### Properties of crystals that contain oxygen: volume per atom, band gap and formation energy

This table gives calculated volume per atom, band gap and formation energy for 18 crystals that contain oxygen. The calculations used PBE and were run in VASP. Values of the mean atomic mass come from the chemical formula alone and are not outputs of the calculations.

```json
[
  {"crystal": "SnPbSO2 (P4/mmm)", "volume per atom (Å³)": 17.597, "band gap (eV)": 0.0, "mean atomic mass (u)": 78.0, "formation energy (eV/atom)": -0.8713},
  {"crystal": "PbO2 (P4_2/mnm)", "volume per atom (Å³)": 14.837, "band gap (eV)": 0.0, "mean atomic mass (u)": 79.7, "formation energy (eV/atom)": -0.8329},
  {"crystal": "TiSn3O8 (C222)", "volume per atom (Å³)": 13.654, "band gap (eV)": 2.4, "mean atomic mass (u)": 44.3, "formation energy (eV/atom)": -1.9419},
  {"crystal": "ScAlO3 (R3c)", "volume per atom (Å³)": 10.035, "band gap (eV)": 4.7, "mean atomic mass (u)": 24.0, "formation energy (eV/atom)": -3.2342},
  {"crystal": "TaWO5 (Pmma)", "volume per atom (Å³)": 12.708, "band gap (eV)": 0.0, "mean atomic mass (u)": 63.5, "formation energy (eV/atom)": -2.3488},
  {"crystal": "BaSrHf2O6 (Cmmm)", "volume per atom (Å³)": 14.473, "band gap (eV)": 3.6, "mean atomic mass (u)": 67.8, "formation energy (eV/atom)": -3.3923},
  {"crystal": "Na4VAlO6 (F222)", "volume per atom (Å³)": 10.605, "band gap (eV)": 1.6, "mean atomic mass (u)": 22.2, "formation energy (eV/atom)": -2.1034},
  {"crystal": "NaLiNi2O4 (C2/m)", "volume per atom (Å³)": 9.508, "band gap (eV)": 0.0, "mean atomic mass (u)": 26.4, "formation energy (eV/atom)": -1.1998},
  {"crystal": "Pb4BiSb3O14 (R-3m)", "volume per atom (Å³)": 14.871, "band gap (eV)": 1.3, "mean atomic mass (u)": 74.0, "formation energy (eV/atom)": -0.9351},
  {"crystal": "MgZnH4Se2O10 (P-1)", "volume per atom (Å³)": 11.296, "band gap (eV)": 3.1, "mean atomic mass (u)": 22.9, "formation energy (eV/atom)": -1.1468},
  {"crystal": "RbTeSeO6 (Imma)", "volume per atom (Å³)": 14.664, "band gap (eV)": 0.0, "mean atomic mass (u)": 43.1, "formation energy (eV/atom)": -0.9512},
  {"crystal": "MnSnSbAsO8 (Cm)", "volume per atom (Å³)": 14.138, "band gap (eV)": 0.0, "mean atomic mass (u)": 41.5, "formation energy (eV/atom)": -1.2971},
  {"crystal": "Ba2TaBiO6 (Amm2)", "volume per atom (Å³)": 17.559, "band gap (eV)": 1.1, "mean atomic mass (u)": 76.1, "formation energy (eV/atom)": -2.4379},
  {"crystal": "Hf2TiVO8 (Pm)", "volume per atom (Å³)": 18.577, "band gap (eV)": 0.3, "mean atomic mass (u)": 48.6, "formation energy (eV/atom)": -3.0581},
  {"crystal": "Li2FeCo3O8 (R3m)", "volume per atom (Å³)": 9.444, "band gap (eV)": 0.0, "mean atomic mass (u)": 26.8, "formation energy (eV/atom)": -1.3220},
  {"crystal": "Ba2SrNb3O9 (P-3m1)", "volume per atom (Å³)": 13.851, "band gap (eV)": 0.0, "mean atomic mass (u)": 52.3, "formation energy (eV/atom)": -2.8534},
  {"crystal": "Rb6AlGaO6 (Cm)", "volume per atom (Å³)": 20.754, "band gap (eV)": 2.4, "mean atomic mass (u)": 50.4, "formation energy (eV/atom)": -1.7262},
  {"crystal": "Li2TiTeO6 (Pmm2)", "volume per atom (Å³)": 11.833, "band gap (eV)": 0.0, "mean atomic mass (u)": 28.5, "formation energy (eV/atom)": -1.8232}
]
```

In most cases, a crystal with a higher mean atomic mass than another also has the larger volume per atom of the two. Compared with Rb6AlGaO6, PbO2 has a higher mean atomic mass (79.7 u versus 50.4 u) but a smaller volume per atom (14.837 Å³ versus 20.754 Å³), contrary to the general pattern. A mean volume per atom of 10.262 Å³ is found for the 3 crystals that contain lithium, against 14.641 Å³ for all others in the table. Of the crystals listed, Rb6AlGaO6 has the largest volume per atom, at 20.754 Å³, and Li2FeCo3O8 has the smallest, at 9.444 Å³.